The table covers 9 crystals of space group R-3. Their volume per atom, elastic constant C12 and elastic constant C11 were obtained from calculations with PBEsol in VASP. These calculations do not show whether all of these crystals can be made. Some exist only on paper.

| crystal | volume per atom (Å³) | C12 (GPa) | C11 (GPa) |
|---|---|---|---|
| MgSnSe3 | 24.3 | 50 | 96.73 |
| AlGaS3 | 17.5 | 77 | 169.36 |
| La2TiPbO6 | 14.7 | 109 | 217.97 |
| LiBiF6 | 13.6 | -2 | 30.61 |
| Na2SnTeO6 | 11.7 | 91 | 261.52 |
| Mg3SeO6 | 10.3 | 82 | 261.94 |
| MgZrB2O6 | 9.9 | 102 | 306.12 |
| TeSO6 | 9.6 | -10 | 280.31 |
| C | 5.6 | 34 | 1121.73 |

A larger volume per atom mostly goes with a lower elastic constant C11. Compare AlGaS3 and LiBiF6: volume per atom 17.5 Å³ and 13.6 Å³, elastic constant C11 169.36 GPa and 30.61 GPa. Despite the larger volume per atom, AlGaS3 has the higher elastic constant C11. Of all entries, the volume per atom is largest for MgSnSe3, at 24.3 Å³, and smallest for C, at 5.6 Å³.